**Densities of states near the Fermi level of crystals of three elements**

For 17 crystals of three elements, we worked out the densities of states near the Fermi level. The method was PBE+D3(BJ), and the program was Quantum ESPRESSO 7.5. The table shows the values. Before these calculations, the structures had been relaxed with a different method, PBEsol. We did not calculate the mean atomic mass. It comes directly from the formula of each crystal.

```json
[
  {"crystal": "GaCuS2", "structure": "P4/mmm", "DOS within 0.2 eV of the Fermi level (states/eV per atom)": 0.372, "mean atomic mass (u)": 49.3},
  {"crystal": "CdCuSi", "structure": "Fmmm", "DOS within 0.2 eV of the Fermi level (states/eV per atom)": 0.330, "mean atomic mass (u)": 68.0},
  {"crystal": "In4Sb3N", "structure": "P-4m2", "DOS within 0.2 eV of the Fermi level (states/eV per atom)": 0.206, "mean atomic mass (u)": 104.8},
  {"crystal": "LaSi2Ge2", "structure": "P-3m1", "DOS within 0.2 eV of the Fermi level (states/eV per atom)": 0.542, "mean atomic mass (u)": 68.1},
  {"crystal": "CdAuSi", "structure": "Fmmm", "DOS within 0.2 eV of the Fermi level (states/eV per atom)": 0.376, "mean atomic mass (u)": 112.5},
  {"crystal": "Cd2BiBr", "structure": "P3m1", "DOS within 0.2 eV of the Fermi level (states/eV per atom)": 0.191, "mean atomic mass (u)": 128.4},
  {"crystal": "Al2SbP3", "structure": "P3m1", "DOS within 0.2 eV of the Fermi level (states/eV per atom)": 0.271, "mean atomic mass (u)": 44.8},
  {"crystal": "Cu2IN", "structure": "C2", "DOS within 0.2 eV of the Fermi level (states/eV per atom)": 0.673, "mean atomic mass (u)": 67.0},
  {"crystal": "AsTe3H", "structure": "R-3", "DOS within 0.2 eV of the Fermi level (states/eV per atom)": 0.464, "mean atomic mass (u)": 91.7},
  {"crystal": "Al2CuAg", "structure": "P4mm", "DOS within 0.2 eV of the Fermi level (states/eV per atom)": 0.370, "mean atomic mass (u)": 56.3},
  {"crystal": "ZnHgF3", "structure": "R-3c", "DOS within 0.2 eV of the Fermi level (states/eV per atom)": 0.476, "mean atomic mass (u)": 64.6},
  {"crystal": "Ca3BiP", "structure": "Pmm2", "DOS within 0.2 eV of the Fermi level (states/eV per atom)": 0.360, "mean atomic mass (u)": 72.0},
  {"crystal": "La2AlAs3", "structure": "P-6m2", "DOS within 0.2 eV of the Fermi level (states/eV per atom)": 0.492, "mean atomic mass (u)": 88.3},
  {"crystal": "HgPbF3", "structure": "R3c", "DOS within 0.2 eV of the Fermi level (states/eV per atom)": 0.562, "mean atomic mass (u)": 93.0},
  {"crystal": "In3Au2Sb", "structure": "R3m", "DOS within 0.2 eV of the Fermi level (states/eV per atom)": 0.373, "mean atomic mass (u)": 143.4},
  {"crystal": "Ag3Au3Sb2", "structure": "R3m", "DOS within 0.2 eV of the Fermi level (states/eV per atom)": 0.408, "mean atomic mass (u)": 144.8},
  {"crystal": "Ga2PN", "structure": "P3m1", "DOS within 0.2 eV of the Fermi level (states/eV per atom)": 0.081, "mean atomic mass (u)": 46.1}
]
```

We see no clear link between the mean atomic mass and the density of states near the Fermi level here. CdCuSi and Cu2IN have almost the same mean atomic mass, 68.0 u and 67.0 u. But their density of states near the Fermi level is clearly different: 0.330 states/eV per atom for CdCuSi and 0.673 states/eV per atom for Cu2IN.